**Crystals of space group Amm2 that contain molybdenum: calculated mean nearest-neighbour distance and lattice parameter c**

The mean nearest-neighbour distance and lattice parameter c shown here for 7 crystals of space group Amm2 that contain molybdenum were not measured but calculated, with EAM as implemented in LAMMPS 22 Jul 2025. Unlike the other columns, the mean atomic mass was derived from the formula of each crystal rather than calculated.

| crystal | mean nearest-neighbour distance (Å) | mean atomic mass (u) | c (Å) |
|---|---|---|---|
| TiTaMo4 | 2.742 | 102.1 | 13.555 |
| Ta3WMo2 | 2.770 | 153.1 | 13.692 |
| TaW3Mo2 | 2.744 | 154.1 | 13.511 |
| Ta2WMo3 | 2.747 | 138.9 | 13.591 |
| TaWMo | 2.759 | 153.6 | 13.587 |
| WMo | 2.735 | 139.9 | 13.423 |
| Ta2Co3Mo3 | 2.602 | 103.3 | 9.823 |

The mean nearest-neighbour distance ranged from 2.602 Å for Ta2Co3Mo3 to 2.770 Å for Ta3WMo2. The lattice parameter c and the mean nearest-neighbour distance tended to rise together: where the lattice parameter c was larger, the mean nearest-neighbour distance was usually larger as well. A comparison of TiTaMo4 and TaW3Mo2 gave a contrary result: TiTaMo4 had a larger lattice parameter c (13.555 Å, against 13.511 Å for TaW3Mo2), but its mean nearest-neighbour distance was smaller (2.742 Å, against 2.744 Å).